**Table of maximum instantaneous d-shell moment and Sommerfeld coefficient for crystals of two elements**

For 14 crystals of two elements, the table lists maximum instantaneous d-shell moment and Sommerfeld coefficient as calculated at the PBEsol+DMFT level in w2dynamics 1.1.5 on the bands of Quantum ESPRESSO 7.5. I took the structures from an earlier relaxation at the r2SCAN level. The calculations assume a paramagnet at 600 K.

```
crystal     structure  max. instantaneous moment of a d shell (μB)  Sommerfeld coefficient γ (mJ/(K²·mol of atoms))
Cr3Ge        P6_3/mmc                                        1.957                                             3.01
VRe         CsCl type                                        1.755                                             1.41
NbSe          WC type                                        1.753                                             2.12
MoB2             R-3m                                        1.720                                             0.79
TiAl5             R32                                        1.702                                             2.09
TiAl             Pmma                                        1.680                                             3.11
TiGe             Pnma                                        1.642                                             0.61
TiGe2          P6_222                                        1.638                                             1.21
TiSi2          I4/mmm                                        1.636                                             2.06
TiPt             Pmma                                        1.614                                             2.88
Ti3N           P6_322                                        1.596                                             1.04
Co2B     antifluorite                                        1.475                                             6.30
CoSn           P6/mmm                                        1.383                                             1.74
Al2Ru    antifluorite                                        1.341                                             1.09
```

At the top end of maximum instantaneous d-shell moment is Cr3Ge with 1.957 μB. At the bottom end is Al2Ru with 1.341 μB. There is no evident tendency linking maximum instantaneous d-shell moment and Sommerfeld coefficient among these entries. Mean maximum instantaneous d-shell moment: 1.746 μB for the 3 crystals that contain germanium, 1.605 μB for the rest.